For 10 films that contain gallium, minimum direct gap and electron affinity were computed at the r2SCAN level using GPAW 26.7.0 and are summarized in the table.

| crystal | crystal structure | film | minimum direct gap (eV) | electron affinity (eV) |
|---|---|---|---|---|
| Al2GaSb2As(010) | Imm2 | 19.1 Å | 1.0 | 4.24 |
| Ga6SbAs5(10-10) | P31m | 18.2 Å | 1.1 | 3.89 |
| AlGaBAs3(11-20) | P3m1 | 7.7 Å | 1.3 | 4.27 |
| Ga2SbAs(11-20) | P3m1 | 8.3 Å | 1.5 | 3.83 |
| GaInAs2(11-20) | P3m1 | 6.2 Å | 1.5 | 4.35 |
| GaAs(11-20) | wurtzite | 10.2 Å | 1.7 | 3.79 |
| AlGa2As3(010) | Imm2 | 12.1 Å | 1.8 | 4.12 |
| GaB2As3(100) | Imm2 | 3.6 Å | 1.9 | 3.85 |
| AgGaS2(110) | I-42d | 10.0 Å | 2.1 | 4.11 |
| AlGaS3(010) | Cc | 9.6 Å | 2.4 | 4.26 |

Minimum direct gap varies independently of electron affinity across the listed crystals, as far as the table shows. The 4 crystals that contain aluminium have a mean electron affinity of 4.22 eV, against 3.97 eV for the remainder.